For 10 crystals of space group I4/mmm that contain oxygen we have calculated the volume per atom and band gap with PBE+D3(BJ), using CP2K 2026.2, and the results are collected in the following table.

```
crystal     volume per atom (Å³)  band gap (eV)
Ca4Sb2O                     25.0            0.8
Ba8As4H2O                   31.3            0.8
Bi2SO2                      17.9            0.7
Ca4Bi2O                     26.3            0.7
Ca2CuCl2O2                  15.9            0.0
Zn3Pb2P2O2                  16.7            0.0
Bi2TeO2                     20.4            0.0
La2CuO4                     14.5            0.0
Sr2CuBr2O2                  19.5            0.0
CuBi2O4                     14.1            0.0
```

In most cases, a crystal with a larger volume per atom also has a larger band gap, though this should be read as a tendency rather than a strict rule. Looking closely, Bi2TeO2 and Bi2SO2 do not fit the pattern. The volume per atom is 20.4 Å³ for Bi2TeO2 and 17.9 Å³ for Bi2SO2, while the band gap is 0.0 eV for Bi2TeO2 and 0.7 eV for Bi2SO2, so the band gap of Bi2TeO2 is smaller. If we separate out the 4 crystals that contain copper, their mean volume per atom comes to 16.0 Å³, compared with 22.9 Å³ for the others.

Band gaps calculated with PBE+D3(BJ) are usually smaller than the measured ones.